Using r2SCAN+SOC in the unnamed code, we computed the change in volume per atom, density of states near the Fermi level and distance to the site's neighbours of 9 point defects in crystals that contain niobium. The table summarizes what came out.

\begin{tabular}{lrrrrr}
\hline
crystal & crystal structure & defect & change in volume (\%) & DOS within 0.4 eV of the Fermi level (states/eV per atom) & mean distance to neighbours (Å) \\
\hline
Nb3Si & Pm-3n & As-doped, cell of 32 atoms & 0.22 & 0.988 & 2.87 \\
Nb & bcc & Zn-doped, cell of 32 atoms & -0.71 & 1.288 & 2.83 \\
Nb5Si3 & P6\_3/mcm & 10\% Hf & 1.19 & 0.692 & 2.69 \\
TaNbN2 & P-6m2 & 25\% F & 19.40 & 0.338 & 2.55 \\
Nb2Al3Cu & P6\_3/mmc & 25\% Pd & 0.90 & 0.345 & 2.52 \\
Nb4N5 & I4/m & 20\% P & 11.46 & 0.434 & 2.41 \\
NbB2 & P6/mmm & V-doped, cell of 54 atoms & -0.75 & 0.342 & 2.41 \\
NbC & rock salt & W-doped, cell of 32 atoms & -0.60 & 0.357 & 2.21 \\
Nb4O5 & P4\_2/nmc & W-doped, cell of 36 atoms & -0.46 & 0.261 & 2.11 \\
\hline
\end{tabular}

Sorting by distance to the site's neighbours and by density of states near the Fermi level gives broadly similar orders, since crystals with a larger distance to the site's neighbours tend to have a higher density of states near the Fermi level. When TaNbN2 with 25% F and W-doped NbC are compared, the tendency is reversed: TaNbN2 with 25% F has the larger distance to the site's neighbours, 2.55 Å against 2.21 Å, yet its density of states near the Fermi level is lower, 0.338 states/eV per atom against 0.357 states/eV per atom.